Table of effective electron mass and effective hole mass for crystals that contain silver

For 7 crystals that contain silver, I calculated the effective electron mass and effective hole mass with mTASK in VASP. The results are in the table below. All structures had first been relaxed with HSE06, and the calculations were made on those.

| crystal | structure | electron mass (mₑ) | hole mass (mₑ) |
|---|---|---|---|
| ScAgO2 | R-3m | 0.61 | 0.75 |
| TaAgO3 | cubic perovskite | 0.44 | 1.60 |
| Ag2SiTe3 | Cmc2_1 | 0.20 | 0.53 |
| AlCd2AgTe4 | I-42m | 0.17 | 0.47 |
| AlCdAgHgTe4 | I-4 | 0.14 | 0.37 |
| CdCuAgSiTe4 | I-4 | 0.14 | 0.28 |
| AlAgHg2Te4 | I-42m | 0.09 | 0.26 |

The effective hole mass is largest for TaAgO3 and smallest for AlAgHg2Te4, at 1.60 mₑ and 0.26 mₑ. The effective hole mass and the effective electron mass tend to rise together: crystals with a larger effective hole mass mostly show a larger effective electron mass.

An exception can be seen in TaAgO3, whose effective hole mass (1.60 mₑ) is larger than that of ScAgO2 (0.75 mₑ), while its effective electron mass (0.44 mₑ) is smaller than that of ScAgO2 (0.61 mₑ). Taking separately the 3 crystals that contain aluminium, I find a mean effective hole mass of 0.37 mₑ, compared with 0.79 mₑ for the other crystals.